Below are 12 films with (100) faces that contain oxygen with their mean nearest-neighbour distance and surface energy, as calculated in UPET with PET-MAD-S 1.6.

\begin{tabular}{lrrrr}
\hline
crystal & crystal structure & film & mean nearest-neighbour distance (Å) & surface energy (J/m²) \\
\hline
HfMoO5(100) & Pmn2\_1 & 3.8 Å & 1.85 & 0.432 \\
SnSiO4(100) & P-42\_1m & 4.5 Å & 1.68 & 0.579 \\
Na4ZrCO6(100) & C2 & 4.7 Å & 1.81 & 0.643 \\
LaYV2O8(100) & I-4m2 & 3.6 Å & 1.81 & 0.652 \\
YVO4(100) & I4\_1/amd & 3.6 Å & 1.80 & 0.740 \\
Bi2TeO2(100) & I4/mmm & 5.9 Å & 2.44 & 0.748 \\
GeO2(100) & rutile & 6.6 Å & 1.84 & 1.154 \\
ZrO2(100) & P4\_2/nmc & 7.2 Å & 2.02 & 1.199 \\
HfTiO4(100) & C2/m & 5.0 Å & 1.94 & 1.224 \\
MgZnO2(100) & Pmn2\_1 & 9.8 Å & 1.92 & 1.346 \\
LaRhO3(100) & Pnma & 5.7 Å & 2.06 & 1.435 \\
NbWO4(100) & Cmmm & 10.5 Å & 1.96 & 1.934 \\
\hline
\end{tabular}

On the whole, the surface energy and the mean nearest-neighbour distance go up together: a higher surface energy tends to come with a larger mean nearest-neighbour distance. The trend breaks for YVO4(100) and HfMoO5(100). YVO4(100) has a surface energy of 0.740 J/m² and HfMoO5(100) one of 0.432 J/m², yet the mean nearest-neighbour distance is 1.80 Å for YVO4(100) and 1.85 Å for HfMoO5(100), so smaller for YVO4(100). The highest surface energy in the table belongs to NbWO4(100) (1.934 J/m²), the lowest surface energy to HfMoO5(100) (0.432 J/m²).